# The density of states near the Fermi level and defect formation energy of point defects in crystals that contain hafnium

What follows is a table of 12 point defects in crystals that contain hafnium with their density of states near the Fermi level and defect formation energy, each value calculated with r2SCAN in GPAW 26.7.0.

```json
[
  {"crystal": "Hf3Si2", "crystal structure": "P4/mbm", "defect": "Si vacancy, cell of 29 atoms", "DOS within 0.4 eV of the Fermi level (states/eV per atom)": 0.68, "defect formation energy (eV)": 1.4},
  {"crystal": "HfZn2", "crystal structure": "cubic Laves", "defect": "Zn-on-Hf antisite, cell of 24 atoms", "DOS within 0.4 eV of the Fermi level (states/eV per atom)": 0.66, "defect formation energy (eV)": -0.3},
  {"crystal": "HfAl", "crystal structure": "P4/mmm", "defect": "H interstitial, cell of 33 atoms", "DOS within 0.4 eV of the Fermi level (states/eV per atom)": 0.61, "defect formation energy (eV)": 0.0},
  {"crystal": "HfNbAlC", "crystal structure": "P-3m1", "defect": "Hf vacancy, cell of 31 atoms", "DOS within 0.4 eV of the Fermi level (states/eV per atom)": 0.45, "defect formation energy (eV)": 5.9},
  {"crystal": "Hf8N5", "crystal structure": "P-4m2", "defect": "Hf vacancy (site 4 of 4), cell of 25 atoms", "DOS within 0.4 eV of the Fermi level (states/eV per atom)": 0.45, "defect formation energy (eV)": 1.0},
  {"crystal": "ZrHfTa2Si4", "crystal structure": "Pmm2", "defect": "Hf-on-Ta antisite (site 1 of 2), cell of 32 atoms", "DOS within 0.4 eV of the Fermi level (states/eV per atom)": 0.44, "defect formation energy (eV)": -0.2},
  {"crystal": "Hf3Al2WC2", "crystal structure": "P3m1", "defect": "Hf vacancy (site 2 of 3), cell of 31 atoms", "DOS within 0.4 eV of the Fermi level (states/eV per atom)": 0.43, "defect formation energy (eV)": 5.8},
  {"crystal": "ZrHfMo2Si2", "crystal structure": "Pmc2_1", "defect": "O interstitial, cell of 25 atoms", "DOS within 0.4 eV of the Fermi level (states/eV per atom)": 0.42, "defect formation energy (eV)": -2.5},
  {"crystal": "HfNb3Al2C2", "crystal structure": "P3m1", "defect": "Nb-on-Hf antisite, cell of 32 atoms", "DOS within 0.4 eV of the Fermi level (states/eV per atom)": 0.34, "defect formation energy (eV)": 0.3},
  {"crystal": "ZrHfTiN3", "crystal structure": "P3m1", "defect": "Ti vacancy, cell of 23 atoms", "DOS within 0.4 eV of the Fermi level (states/eV per atom)": 0.29, "defect formation energy (eV)": 2.9},
  {"crystal": "HfAl3", "crystal structure": "I4/mmm", "defect": "Al-on-Hf antisite, cell of 32 atoms", "DOS within 0.4 eV of the Fermi level (states/eV per atom)": 0.29, "defect formation energy (eV)": 3.1},
  {"crystal": "ZrHf4NbN6", "crystal structure": "P3m1", "defect": "Nb-on-Hf antisite (site 3 of 4), cell of 36 atoms", "DOS within 0.4 eV of the Fermi level (states/eV per atom)": 0.28, "defect formation energy (eV)": 1.4}
]
```

No crystal in the table has a density of states near the Fermi level above that of the Si vacancy in Hf3Si2, which is 0.68 states/eV per atom, or below that of the Nb-on-Hf antisite in ZrHf4NbN6, which is 0.28 states/eV per atom. In this set of crystals, knowing the density of states near the Fermi level tells you little about the defect formation energy. Averaged over the 3 crystals that contain nitrogen, the density of states near the Fermi level is 0.34 states/eV per atom, compared with 0.48 states/eV per atom for the rest.

These are neutral defects, and their energies assume the atoms are exchanged with the pure elements.